Calculated volume per atom, formation energy and density for crystals of space group P3m1

The table lists 12 crystals of space group P3m1 with their volume per atom, formation energy and density. All values were calculated with PBE in the unnamed code.

```
crystal      volume per atom (Å³)  formation energy (eV/atom)  density (g/cm³)
NbSi4C5                     11.29                      −0.083              3.9
Mg3CdO4                     13.31                      −2.182              3.9
Ga5In3N8                    13.33                      −0.161              6.3
AlGaIn2N4                   13.57                      −0.294              5.8
ZrTa2NbN4                   13.65                      −0.838              9.2
CoPtRuSi6                   14.73                      −0.395              6.6
TiPd6Si3Ge3                 15.91                      −0.341              7.9
Al6Sb2As3P                  19.94                      −0.156              4.6
GaB2Sb2As                   20.19                       0.336              5.6
AlGa4In3As8                 25.83                      −0.295              5.0
Ge13Sn3                     26.18                       0.049              5.2
Cd3Sn3Se5S                  32.91                      −0.414              4.7
```

Knowing the density of a crystal in this table does not tell us much about its formation energy. At the top of the range lies GaB2Sb2As, with a formation energy of 0.336 eV/atom. At the bottom lies Mg3CdO4, with −2.182 eV/atom.